We run PBE calculations in VASP on 11 films with (10-10) faces that contain nitrogen and collect their mean nearest-neighbour distance, minimum direct gap and ionisation energy in the table below.

```
crystal            crystal structure                     film  mean nearest-neighbour distance (Å)  minimum direct gap (eV)  ionisation energy (eV)
ScGa3N4(10-10)                     –  11 Å, Sc at the surface                               1.9652                    1.279                     3.5
Sc2AlN3(10-10)                     –   8 Å, Sc at the surface                               2.0098                    0.819                     3.9
InN(10-10)                  wurtzite                    9.3 Å                               2.1186                    0.354                     5.1
ScAl4N5(10-10)                     –  14 Å, Sc at the surface                               1.9065                    1.728                     3.6
ScAl2Ga3N6(10-10)               P31m                    4.9 Å                               1.8659                    1.651                     5.7
Al4GaN5(10-10)                     –  14 Å, Ga at the surface                               1.8731                    2.556                     5.9
AlGa2In3N6(10-10)               P31m                   10.1 Å                               1.9677                    0.819                     5.4
Y2Sc4Al3N9(10-10)                  –    8 Å, Y at the surface                               2.0454                    0.500                     3.1
AlN(10-10)                         –  14 Å, Al at the surface                               1.8597                    2.782                     5.6
Al5GaN6(10-10)                  P31m                   14.1 Å                               1.8740                    2.885                     5.8
Ga3InN4(10-10)                     –  11 Å, In at the surface                               1.9638                    0.391                     4.8
```

If we compare any two crystals, the one with the larger mean nearest-neighbour distance most often has the smaller minimum direct gap. Compare Sc2AlN3(10-10) with Ga3InN4(10-10). With 2.0098 Å against 1.9638 Å, Sc2AlN3(10-10) has the larger mean nearest-neighbour distance, yet its minimum direct gap of 0.819 eV comes out larger than the 0.391 eV we find for Ga3InN4(10-10). Al5GaN6(10-10) has the largest minimum direct gap in the table, 2.885 eV, and InN(10-10) has the smallest, 0.354 eV. We get a mean minimum direct gap of 0.521 eV for the 3 crystals that contain indium and 1.775 eV for all the others. With 1.8659 Å for ScAl2Ga3N6(10-10) and 1.8740 Å for Al5GaN6(10-10), the mean nearest-neighbour distance barely differs, yet we get 1.651 eV and 2.885 eV for the minimum direct gap.